Computed values of volume per atom and density for crystals of space group Pm-3m

Calculations with revTPSS in VASP 6.6.1 were carried out for 14 crystals of space group Pm-3m, and the resulting volume per atom and density are tabulated below. No calculation is needed for the mean atomic mass, which is determined by the formula of each crystal.

```
crystal  volume per atom (Å³)  density (g/cm³)  mean atomic mass (u)
Lu4Bi3P                27.133             10.4                169.72
Fe3RhN                 11.046              8.6                 56.89
Pb4Te3S                32.398              8.0                155.46
Pb4TeS3                28.521              7.7                131.57
Sn                     27.858              7.1                118.71
MgCd3O4                12.568              7.0                 53.19
LuB6                    9.239              6.2                 34.26
Ba3BiN                 34.565              6.1                127.00
MgNi3Si                14.543              5.2                 45.69
Ca3AuN                 22.443              4.9                 66.24
Ba3PN                  31.823              4.8                 91.39
Sc3InC                 18.615              4.7                 52.34
Sc3SnB                 19.812              4.4                 52.88
Mg4SO3                 11.819              3.1                 22.16
```

- As a rule, though not without exceptions, the volume per atom is larger for those crystals whose mean atomic mass is higher.
- The trend does not hold for Lu4Bi3P and Ba3BiN: although Lu4Bi3P has the higher mean atomic mass of the two (169.72 u against 127.00 u), its volume per atom of 27.133 Å³ is smaller than the 34.565 Å³ of Ba3BiN.
- If the crystals that contain magnesium are taken separately, 3 in number, their mean volume per atom is found to be 12.977 Å³, compared with 23.950 Å³ for the remainder.
- At one end of the range lies Ba3BiN, whose volume per atom of 34.565 Å³ is the largest in the table. At the other end lies LuB6, with 9.239 Å³.